**Calculated longitudinal speed of sound and mean nearest-neighbour distance for crystals that contain bismuth**

For 13 crystals that contain bismuth, the table gives the longitudinal speed of sound and mean nearest-neighbour distance as calculated with MACE-MPA-0+D3(BJ) in MACE 0.3.16. The mean atomic mass is not a calculated result but follows from the formula.

```
crystal       structure  mean atomic mass (u)  longitudinal speed of sound (km/s)  mean nearest-neighbour distance (Å)
ScAlBi2O6            R3                  58.6                                 5.0                                 2.03
La2TiBiO6            R3                  63.1                                 4.4                                 2.11
Na2BiSbO4            C2                  55.1                                 3.7                                 2.15
Zr4BiSb3O14        R-3m                  52.9                                 6.5                                 2.16
Ba2TaBiO6          C2/m                  76.1                                 4.9                                 2.19
BaSrBi4O12         P2/m                  69.6                                 3.9                                 2.20
Cd2Bi2BrClO4         Pm                  82.2                                 3.3                                 2.28
Cs2BiSbO4            C2                  82.6                                 2.6                                 2.29
CdBiBrO2         P2_1/m                  86.7                                 3.2                                 2.30
AgBiPI              R3m                 118.7                                 2.7                                 2.81
Bi4Se3SCl4           Pm                 103.9                                 2.5                                 2.82
Bi5SbTe4S5           Cm                 122.5                                 2.8                                 2.85
Bi2Sb2Te5S         C2/m                 133.2                                 2.9                                 3.01
```

The longitudinal speed of sound ranges from 2.5 km/s for Bi4Se3SCl4 to 6.5 km/s for Zr4BiSb3O14. In most cases, a crystal with a higher longitudinal speed of sound has a smaller mean nearest-neighbour distance. Compare Bi2Sb2Te5S and Cs2BiSbO4: the longitudinal speed of sound of Bi2Sb2Te5S is higher (2.9 km/s against 2.6 km/s), but its mean nearest-neighbour distance is larger (3.01 Å against 2.29 Å). Crystals that contain oxygen (9 in the table) average 4.2 km/s in longitudinal speed of sound, the rest 2.7 km/s.

These calculations say nothing about whether each crystal can be made, and some of them have only been proposed on paper.